Calculated density, volume per atom and formation energy of crystals of space group I4mm

The table gives density, volume per atom and formation energy for 18 crystals of space group I4mm, calculated with PBE in VASP. The column of mean atomic mass needs no calculation, only the formula.

| crystal | density (g/cm³) | mean atomic mass (u) | volume per atom (Å³) | formation energy (eV/atom) |
|---|---|---|---|---|
| ZrWSe5 | 3.85 | 95.7 | 41.320 | -0.271 |
| TiWSe5 | 3.91 | 89.5 | 37.996 | -0.198 |
| TaVSe5 | 3.93 | 89.5 | 37.814 | -0.238 |
| In4BAs4P | 5.92 | 80.1 | 22.469 | 0.202 |
| InBiSeO2 | 7.94 | 87.0 | 18.193 | -0.952 |
| TiAlAg | 6.10 | 60.9 | 16.578 | -0.215 |
| ScZr2HfCu4Si8 | 5.90 | 55.3 | 15.555 | -0.481 |
| Ir4SiGe3 | 13.88 | 126.9 | 15.175 | -0.139 |
| TiAlIr | 9.78 | 89.0 | 15.117 | -0.732 |
| KLi2AuO2 | 5.23 | 47.0 | 14.914 | -1.267 |
| RbLaIrO4 | 7.81 | 68.7 | 14.595 | -1.760 |
| VCoRuSi6 | 4.92 | 42.2 | 14.232 | -0.299 |
| Ta2NbSiC2 | 9.91 | 84.5 | 14.158 | -0.351 |
| VMo2Si5Ge | 6.16 | 50.7 | 13.658 | -0.407 |
| BaSrCa2Nb4O12 | 5.35 | 43.4 | 13.475 | -2.811 |
| Ca3Zn3B2N6 | 3.84 | 30.1 | 13.046 | -0.507 |
| LaYMgO4 | 5.75 | 45.2 | 13.034 | -3.139 |
| KLiTa2Al2Bi2O12 | 7.28 | 53.6 | 12.228 | -2.337 |

On the whole, the volume per atom is larger where the mean atomic mass is higher. One exception: KLiTa2Al2Bi2O12 has a higher mean atomic mass than VCoRuSi6, 53.6 u against 42.2 u, but a smaller volume per atom, 12.228 Å³ against 14.232 Å³. The volume per atom ranges from 12.228 Å³ for KLiTa2Al2Bi2O12 to 41.320 Å³ for ZrWSe5. For TaVSe5 and TiAlIr the mean atomic mass is nearly equal, 89.5 u against 89.0 u, whilst the volume per atom is 37.814 Å³ against 15.117 Å³.